Crystals of space group Fm-3m and their calculated effective electron mass, minimum optical phonon frequency and maximum zone-centre phonon frequency without LO shift

The following table reports calculated values of the effective electron mass, minimum optical phonon frequency and maximum zone-centre phonon frequency without LO shift for 7 crystals of space group Fm-3m, obtained at the PBEsol level in SIESTA 5.4.2.

| crystal | electron mass (mₑ) | min. optical phonon at Γ (cm⁻¹) | max. phonon at Γ, no LO shift (cm⁻¹) |
|---|---|---|---|
| Sr2CaMoO6 | 0.78 | -184.0 | 856.0 |
| Li2AgSbBr6 | 0.26 | -169.5 | 192.4 |
| TiSnPb2O6 | 0.29 | -131.4 | 794.5 |
| Ba2ZrSnO6 | 0.44 | 45.1 | 770.7 |
| Cs2GeF6 | 0.84 | 64.7 | 560.4 |
| K2PdF6 | 1.98 | 69.0 | 611.4 |
| Rb2PdF6 | 2.45 | 72.2 | 600.1 |

The effective electron mass spans the range from 0.26 mₑ for Li2AgSbBr6 to 2.45 mₑ for Rb2PdF6. The data suggest that the minimum optical phonon frequency is generally higher in crystals whose effective electron mass is larger. One pair that goes against it is Sr2CaMoO6 and TiSnPb2O6. Although Sr2CaMoO6 has the larger effective electron mass, 0.78 mₑ compared with 0.29 mₑ, its minimum optical phonon frequency of -184.0 cm⁻¹ is lower than the -131.4 cm⁻¹ of TiSnPb2O6. A mean effective electron mass of 1.76 mₑ is found for the 3 crystals that contain fluorine, whereas the others reach an average of 0.44 mₑ. In the table of phonon frequencies, negative values denote imaginary frequencies, and their presence indicates that the structure is not stable in this form.